Calculated estimated Vickers hardness, Poisson's ratio and elastic constant C12 of crystals that contain indium

Tblite calculations with GFN1-xTB gave the estimated Vickers hardness, Poisson's ratio and elastic constant C12 of the 17 crystals that contain indium in the table.

| crystal | estimated Vickers hardness (GPa) | Poisson's ratio | C12 (GPa) |
|---|---|---|---|
| InB3N4 (P-43m) | 18.7 | 0.2872 | 183 |
| Al4InP5 (R3m) | 5.0 | 0.2939 | 47 |
| Ga5InAs6 (R3) | 4.1 | 0.2983 | 43 |
| Ga3InAs4 (P3m1) | 3.8 | 0.3147 | 45 |
| AlGaIn2P4 (P-4m2) | 4.6 | 0.3148 | 40 |
| Ga2InAs3 (P3m1) | 3.5 | 0.3249 | 42 |
| AlIn4P5 (I-4m2) | 4.0 | 0.3299 | 42 |
| In6P5N (P31m) | 3.8 | 0.3340 | 52 |
| In4P3N (P-43m) | 3.7 | 0.3366 | 55 |
| Ga2InBAs4 (P3m1) | 4.0 | 0.3383 | 58 |
| In5AsP4 (I-4) | 3.4 | 0.3448 | 49 |
| GaIn4As2P3 (R3m) | 3.2 | 0.3469 | 48 |
| Al2In3As3P2 (R3m) | 2.9 | 0.3605 | 51 |
| In6As3P2N (P31m) | 2.7 | 0.3614 | 47 |
| In5As3P2 (R3m) | 2.6 | 0.3651 | 47 |
| In4SbP3 (I-42m) | 2.8 | 0.3673 | 55 |
| Ga2In3As4P (R3m) | 2.6 | 0.3698 | 44 |

Ga2In3As4P has the highest Poisson's ratio in the table (0.3698), and InB3N4 has the lowest Poisson's ratio (0.2872). In this table, a higher Poisson's ratio usually comes with a lower estimated Vickers hardness. The tendency fails for Ga2InBAs4 compared with Ga2InAs3. Its Poisson's ratio is higher (0.3383 against 0.3249), but its estimated Vickers hardness is higher (4.0 GPa against 3.5 GPa). The same deviation occurs for AlIn4P5 and Ga3InAs4. With 0.3299 against 0.3147, AlIn4P5 has the higher Poisson's ratio, yet its estimated Vickers hardness of 4.0 GPa is higher than the 3.8 GPa of Ga3InAs4. Mean Poisson's ratio: 0.3438 for the 12 crystals that contain phosphorus, 0.3127 for the remaining ones.